## Results for crystals that contain carbon, Young's modulus, bulk modulus, Drude plasma energy and product of resistivity and mean free path

Calculated Young's modulus, bulk modulus, Drude plasma energy and product of resistivity and mean free path are given for 15 crystals that contain carbon. The calculations were done with PBEsol in the unnamed plane-wave code.

| crystal | structure | Young's modulus (GPa) | bulk modulus (GPa) | Drude plasma energy (eV) | resistivity × mean free path (×10⁻¹⁶ Ω m²) |
|---|---|---|---|---|---|
| RuMoSiC | P3m1 | 210.5 | 261 | 3.90 | 10.21 |
| Zr2Nb2CN | P4mm | 222.5 | 195 | 4.31 | 11.63 |
| RuC2 | Pmmn | 224.8 | 182 | 4.53 | 9.90 |
| Sc2AlC2 | I4/mmm | 234.0 | 137 | 4.62 | 11.23 |
| Hf2GaC | R-3m | 239.5 | 147 | 4.47 | 16.54 |
| NbVCO | P3m1 | 339.1 | 268 | 3.51 | 15.00 |
| Ta3MoC2 | P3m1 | 374.0 | 274 | 4.18 | 16.91 |
| Ta2VCN2 | Amm2 | 440.4 | 311 | 3.54 | 20.45 |
| NbVCN | Pmm2 | 451.7 | 314 | 4.25 | 9.05 |
| TaSiC2 | R-3m | 455.7 | 293 | 5.82 | 10.57 |
| Hf2NbCN2 | P-3m1 | 458.8 | 287 | 6.43 | 9.21 |
| Ta2WCN2 | Pm | 466.4 | 331 | 3.31 | 29.34 |
| WMoC | I4_1md | 476.8 | 317 | 4.84 | 11.37 |
| Ti2VC3 | Immm | 506.8 | 288 | 4.62 | 11.49 |
| TaC | rock salt | 560.6 | 346 | 8.29 | 6.96 |

The bulk modulus ranges from 137 GPa for Sc2AlC2 to 346 GPa for TaC. On the whole, the Young's modulus is higher in crystals whose bulk modulus is higher. The trend is not without exceptions. RuMoSiC is an exception. Its bulk modulus is higher than that of Sc2AlC2 (261 GPa against 137 GPa). Yet its Young's modulus, 210.5 GPa, is lower than that of Sc2AlC2, 234.0 GPa. A mean bulk modulus of 311 GPa is obtained for the 5 crystals that contain tantalum. The remaining crystals give 240 GPa.